For 16 crystals that contain molybdenum, the table gives the volume per atom, longitudinal speed of sound, bulk modulus and elastic constant C13 that UPET yields at the PET-OMAD-S level.

```
crystal,structure,volume per atom (Å³),longitudinal speed of sound (km/s),bulk modulus (GPa),C13 (GPa)
WMoO6,P4/nmm,13.95,6.67,140.9,77.9
TiMoC,I-4m2,12.56,6.49,180.7,124.2
MoSi2,P6_222,13.22,7.72,201.5,129.3
Mo2Si5C7,R3m,10.96,8.86,217.0,120.4
W3Mo4,R3m,15.50,5.38,275.8,211.4
MoP,WC type,14.07,7.00,218.0,185.7
TaMoN,I-4m2,12.34,5.96,275.3,196.5
HfMo3N4,P-3m1,10.21,7.27,318.8,221.7
Nb2Mo,CdI2 type,16.71,5.10,179.1,159.0
Al2W5Mo,P-4m2,15.16,5.35,244.4,127.0
TiMoN,I-4m2,11.67,6.92,219.7,165.8
Hf2TiMoN4,R3m,10.49,6.00,248.2,199.5
TaVMoP3,P-6,14.14,6.60,197.3,155.4
MoO3,P4/nmm,14.07,6.77,105.0,64.7
Pd8Mo,I4/mmm,14.51,5.01,207.2,177.2
MoSn2,P6_222,19.08,4.84,133.5,90.2
```

Of all entries, Mo2Si5C7 has the highest longitudinal speed of sound, at 8.86 km/s, and MoSn2 has the lowest, at 4.84 km/s. Where the longitudinal speed of sound is higher, the volume per atom is usually smaller. One exception involves MoP and Hf2TiMoN4. The longitudinal speed of sound of MoP is higher (7.00 km/s against 6.00 km/s), but its volume per atom is larger (14.07 Å³ against 10.49 Å³).